Using GPAW at the LDA level, we obtain the band gaps for 9 crystals that contain scandium. The table below summarizes them. The crystal structures used here come from an earlier relaxation with PBE. Unlike the other columns, the mean atomic mass requires no calculation, since the formula determines it.

| crystal | band gap (eV) | mean atomic mass (u) |
|---|---|---|
| ScAlInN3 (I4mm) | 0.8 | 38 |
| ScN (P6_3/mmc) | 0.3 | 29 |
| Y2ScAlN4 (Pmm2) | 0.7 | 38 |
| ScAl2InO6 (R3) | 3.3 | 31 |
| ScGaN2 (P3m1) | 2.2 | 36 |
| ScTa2AlO8 (Imm2) | 2.6 | 47 |
| YScAlInO6 (R3) | 3.5 | 37 |
| Ca2ScTaO6 (Pmm2) | 2.8 | 40 |
| ScInCu2O4 (P-3m1) | 0.6 | 44 |

- YScAlInO6 shows the largest band gap in the table (3.5 eV), while ScN shows the smallest (0.3 eV).
- The mean atomic mass does not follow the band gap in any evident way here.
- A mean band gap of 2.6 eV characterizes the 5 crystals that contain oxygen, compared with 1.0 eV for the others.